## Calculated basal-plane thermal expansion coefficient at 300 K, c-axis Drude plasma energy and heat capacity at 300 K of crystals that contain titanium

For 8 crystals that contain titanium, we calculated the basal-plane thermal expansion coefficient at 300 K, c-axis Drude plasma energy and heat capacity at 300 K with PBEsol as implemented in VASP.

| crystal | structure | basal-plane thermal expansion coefficient at 300 K (×10⁻⁶/K) | c-axis Drude plasma energy (eV) | isobaric heat capacity at 300 K (J/(K·mol of atoms)) |
|---|---|---|---|---|
| TiB2 | P6/mmm | 3.50 | 3.4 | 15 |
| TiWN2 | P-6m2 | 4.70 | 1.3 | 18 |
| TiTaC2 | P4/mmm | 5.31 | 6.3 | 18 |
| TiAs | NiAs type | 5.68 | 4.2 | 24 |
| Hf2TiC3 | P-3m1 | 5.71 | 3.7 | 19 |
| Ti2TaC2N | P-3m1 | 5.89 | 6.1 | 18 |
| TiMo2 | I4/mmm | 7.02 | 4.6 | 24 |
| NaTiS2 | R-3m | 17.48 | 1.0 | 24 |

We find no clear link between the c-axis Drude plasma energy and the heat capacity at 300 K in this set. Of all crystals listed, TiTaC2 has the highest c-axis Drude plasma energy (6.3 eV), while NaTiS2 has the lowest c-axis Drude plasma energy (1.0 eV).